Results for vanadium-doped crystals: gap between filled and empty levels and maximum atomic spin moment

For 16 vanadium-doped crystals, the gap between filled and empty levels and maximum atomic spin moment were calculated with HSE06 in VASP 6.6.1. The results follow. Relaxation of the structures was done separately, with r2SCAN, before the present calculations.

| crystal | crystal structure | defect | gap between filled and empty levels (eV) | max. spin moment of an atom (μB) |
|---|---|---|---|---|
| CdTe | P3_121 | V-doped, cell of 24 atoms | 1.10 | 2.7 |
| HgTe | P3_221 | V-doped, cell of 24 atoms | 1.09 | 2.6 |
| ZnS | P6_3mc | V-doped, cell of 32 atoms | 0.43 | 2.5 |
| GaSb | zinc blende | V-doped, cell of 32 atoms | 0.90 | 2.2 |
| InGaZnO4 | R3m | V-doped, cell of 28 atoms | 1.90 | 1.9 |
| GaN | zinc blende | V-doped, cell of 32 atoms | 2.11 | 1.8 |
| Ti2GaPt2Sb | I-42d | V-doped, cell of 24 atoms | 1.09 | 1.8 |
| Cu2HgSnS4 | I-42m | V-doped, cell of 32 atoms | 1.06 | 1.3 |
| BeAg2SnS4 | I-4 | V-doped, cell of 32 atoms | 1.32 | 1.1 |
| Cd2GeSn2O8 | C2/m | V-doped, cell of 26 atoms | 2.63 | 1.0 |
| SiC | R3m | V-doped, cell of 70 atoms | 2.39 | 1.0 |
| BaZrO3 | I4/mcm | V-doped, cell of 40 atoms | 3.06 | 1.0 |
| MgSiN2 | Pna2_1 | V-doped, cell of 32 atoms | 2.83 | 1.0 |
| BaSi6N8O | Imm2 | V-doped, cell of 32 atoms | 2.83 | 1.0 |
| Hf2Si3C5 | R3m | V-doped, cell of 30 atoms | 0.00 | 0.6 |
| Mg3WN4 | Pmn2_1 | V-doped, cell of 32 atoms | 0.81 | 0.3 |

Knowing the gap between filled and empty levels of a crystal in this table says little about its maximum atomic spin moment. Averaged over the 4 crystals that contain oxygen, the gap between filled and empty levels is 2.60 eV. The remaining crystals average 1.26 eV.